Results for gold-doped crystals: change in volume per atom and substitution energy

Below are 14 gold-doped crystals with their change in volume per atom and substitution energy, each calculated with HSE06 using the unnamed plane-wave code.

<table>
<tr><th>crystal</th><th>crystal structure</th><th>defect</th><th>change in volume (%)</th><th>substitution energy (eV)</th></tr>
<tr><td>Ni2Ge</td><td>P6_3/mmc</td><td>Au-doped, cell of 36 atoms</td><td>2.17</td><td>0.983</td></tr>
<tr><td>Ni4W</td><td>I4/m</td><td>Au-doped, cell of 30 atoms</td><td>2.13</td><td>0.591</td></tr>
<tr><td>WSi2</td><td>I4/mmm</td><td>Au-doped, cell of 27 atoms</td><td>2.03</td><td>3.293</td></tr>
<tr><td>MoP2</td><td>Cmc2_1</td><td>Au-doped, cell of 36 atoms</td><td>1.72</td><td>4.479</td></tr>
<tr><td>SrCu2O3</td><td>Cmmm</td><td>Au-doped, cell of 36 atoms</td><td>1.58</td><td>1.427</td></tr>
<tr><td>AlRu</td><td>CsCl type</td><td>Au-doped, cell of 32 atoms</td><td>1.13</td><td>3.145</td></tr>
<tr><td>Cu4Pd</td><td>C2/m</td><td>Au-doped, cell of 30 atoms</td><td>0.84</td><td>0.378</td></tr>
<tr><td>Ru</td><td>hcp</td><td>Au-doped, cell of 36 atoms</td><td>0.76</td><td>1.430</td></tr>
<tr><td>Ti2Pd</td><td>I4/mmm</td><td>Au-doped, cell of 27 atoms</td><td>0.72</td><td>0.640</td></tr>
<tr><td>AlCu3Pt4</td><td>I4/mmm</td><td>Au-doped, cell of 32 atoms</td><td>0.59</td><td>0.493</td></tr>
<tr><td>Cu3Pd</td><td>Cu3Au type</td><td>Au-doped, cell of 32 atoms</td><td>0.54</td><td>0.195</td></tr>
<tr><td>AlPt3</td><td>P4/mbm</td><td>Au-doped, cell of 32 atoms</td><td>0.52</td><td>0.614</td></tr>
<tr><td>Ca3Ag3SbAs2</td><td>P-62m</td><td>Au-doped, cell of 54 atoms</td><td>-0.15</td><td>-0.079</td></tr>
<tr><td>In2Ag</td><td>I4/mcm</td><td>Au-doped, cell of 24 atoms</td><td>-0.25</td><td>-0.447</td></tr>
</table>

If you sort the crystals by substitution energy, the change in volume per atom mostly increases along with it, though a few crystals break the pattern. Compare Au-doped Ru and Au-doped Ni4W. The substitution energy is higher for Au-doped Ru (1.430 eV against 0.591 eV), but the change in volume per atom of Au-doped Ru is smaller (0.76 % against 2.13 %), contrary to the trend. Of all the crystals listed, Au-doped MoP2 has the highest substitution energy (4.479 eV) and Au-doped In2Ag the lowest (-0.447 eV). The defect energies are for neutral defects, with atoms exchanged with the pure elements.